Listed below are the substitution energy, change in volume per atom and distance to the site's neighbours of 12 point defects in crystals that contain silicon. The values were calculated with UPET at the PET-OMat-S+D3(BJ) level.

```
crystal,crystal structure,defect,substitution energy (eV),change in volume (%),mean distance to neighbours (Å)
SiCO4,P2_1,"B-doped, cell of 24 atoms",-2.6,3.49,1.4805
SiGe3O8,C2,"Al-doped, cell of 24 atoms",-1.0,2.87,1.7564
MgCu2SiS4,Pmn2_1,"In-doped, cell of 32 atoms",0.9,2.80,2.4380
Sc2Si2O7,C2/m,"Ga-doped, cell of 33 atoms",5.1,2.15,1.8189
Co4Si3Ge,R3,"Sn-doped, cell of 32 atoms",1.3,2.02,2.6266
Si2N2O,Cmc2_1,"Ge-doped, cell of 40 atoms",6.6,1.77,2.2727
SiGeSn2O8,Pmmm,"Bi-doped, cell of 48 atoms",3.2,1.46,2.1535
Li2SiO3,Cmc2_1,"Al-doped, cell of 36 atoms",2.3,1.13,1.7609
Si5SnC6,R3,"Bi-doped, cell of 48 atoms",2.3,0.51,2.1818
Ge2SiN4,P1,"Al-doped, cell of 28 atoms",-1.4,0.11,1.8521
SiSe2,Ibam,"Cu-doped, cell of 36 atoms",2.8,-1.13,2.3645
Mg8SiGe3,Pm-3m,"P-doped, cell of 24 atoms",-0.5,-1.59,2.7427
```

For the crystals considered here, distance to the site's neighbours and substitution energy vary largely independently of each other. Although the distances to the site's neighbours of Ga-doped Sc2Si2O7 and Al-doped Ge2SiN4 are almost equal, at 1.8189 Å and 1.8521 Å, their substitution energies differ markedly, at 5.1 eV and −1.4 eV.

Only neutral defects are included, and the pure elements are taken as the reservoir for exchanged atoms.